# Calculated change in volume per atom and distance to the site's neighbours for point defects in crystals that contain platinum

For 16 point defects in crystals that contain platinum, the table gives the change in volume per atom and distance to the site's neighbours as calculated with SevenNet-l3i5 in SevenNet.

<table>
<tr><th>crystal</th><th>crystal structure</th><th>defect</th><th>change in volume (%)</th><th>mean distance to neighbours (Å)</th></tr>
<tr><td>Pd4Pt2Si3</td><td>Amm2</td><td>16.7% Sb</td><td>4.86</td><td>2.680</td></tr>
<tr><td>PdPtSi2</td><td>Pmn2_1</td><td>6.25% Sb</td><td>2.30</td><td>2.776</td></tr>
<tr><td>Fe2CoPt</td><td>P-6m2</td><td>25% Al</td><td>1.70</td><td>2.634</td></tr>
<tr><td>Al2Pt</td><td>antifluorite</td><td>In-doped, cell of 24 atoms</td><td>1.53</td><td>2.717</td></tr>
<tr><td>Pt3Ru5</td><td>Pmm2</td><td>16.7% Au</td><td>0.88</td><td>2.774</td></tr>
<tr><td>Li2PtSb</td><td>F-43m</td><td>Pb-doped, cell of 32 atoms</td><td>0.78</td><td>2.847</td></tr>
<tr><td>Fe2PdPt</td><td>Cmmm</td><td>12.5% Au</td><td>0.35</td><td>2.770</td></tr>
<tr><td>FeCo3Ni3Pt</td><td>P-4m2</td><td>Mn-doped, cell of 32 atoms</td><td>0.34</td><td>2.590</td></tr>
<tr><td>PtS</td><td>P4_2/mmc</td><td>P-doped, −1% biaxial strain in the (001) plane, cell of 32 atoms</td><td>0.23</td><td>2.286</td></tr>
<tr><td>PtSi</td><td>Pnma</td><td>Al-doped, cell of 32 atoms</td><td>0.15</td><td>2.667</td></tr>
<tr><td>PtIrO4</td><td>Cmmm</td><td>N-doped, cell of 24 atoms</td><td>0.09</td><td>2.006</td></tr>
<tr><td>LaLuPt2Bi2</td><td>R3m</td><td>12.5% Pb</td><td>-0.44</td><td>2.867</td></tr>
<tr><td>PdPt</td><td>P4/mmm</td><td>6.25% Fe, −0.75% biaxial strain in the (001) plane</td><td>-0.80</td><td>2.768</td></tr>
<tr><td>FeCoPt2</td><td>P4/mmm</td><td>Cu-doped, cell of 32 atoms</td><td>-0.98</td><td>2.708</td></tr>
<tr><td>HfPtSi</td><td>Pnma</td><td>Co-doped, cell of 24 atoms</td><td>-1.35</td><td>2.383</td></tr>
<tr><td>Cs2PtI6</td><td>Fm-3m</td><td>12.5% Ba</td><td>-2.59</td><td>3.942</td></tr>
</table>

No clear connection between change in volume per atom and distance to the site's neighbours appears among the crystals listed. Averaged over the 4 crystals that contain palladium, the change in volume per atom is 1.68 %, compared with 0.03 % for the rest. Of all the crystals listed, Pd4Pt2Si3 with 16.7% Sb has the largest change in volume per atom (4.86 %) and Cs2PtI6 with 12.5% Ba the smallest (-2.59 %).